We report the mean nearest-neighbour distance and formation energy of 8 crystals of space group Pm-3n. The values were obtained from PBE calculations in the unnamed plane-wave code.

| crystal | mean nearest-neighbour distance (Å) | formation energy (eV/atom) |
|---|---|---|
| Nb3Bi | 2.766 | 0.01 |
| Nb3Sb | 2.726 | −0.29 |
| ZnPt3O4 | 2.106 | −0.41 |
| Ni3HgO4 | 2.013 | −0.51 |
| ZnPd3O4 | 2.089 | −0.53 |
| ZnNi3O4 | 1.947 | −0.86 |
| MgNi3O4 | 1.941 | −1.24 |
| MgO | 1.991 | −2.55 |

Across the table, the mean nearest-neighbour distance spans from 1.941 Å for MgNi3O4 up to 2.766 Å for Nb3Bi. There is a tendency for the formation energy to be higher where the mean nearest-neighbour distance is larger.

The tendency does not hold for ZnPd3O4 and Ni3HgO4. Although ZnPd3O4 has a larger mean nearest-neighbour distance, 2.089 Å compared with 2.013 Å, its formation energy of −0.53 eV/atom is lower than the −0.51 eV/atom of Ni3HgO4. A similar mean nearest-neighbour distance does not guarantee a similar formation energy. Ni3HgO4 and MgO have a mean nearest-neighbour distance of 2.013 Å and 1.991 Å but a formation energy of −0.51 eV/atom and −2.55 eV/atom. In the series ZnNi3O4 1.947 Å, ZnPd3O4 2.089 Å, ZnPt3O4 2.106 Å, one element moves down a group of the periodic table, and the mean nearest-neighbour distance rises at each step.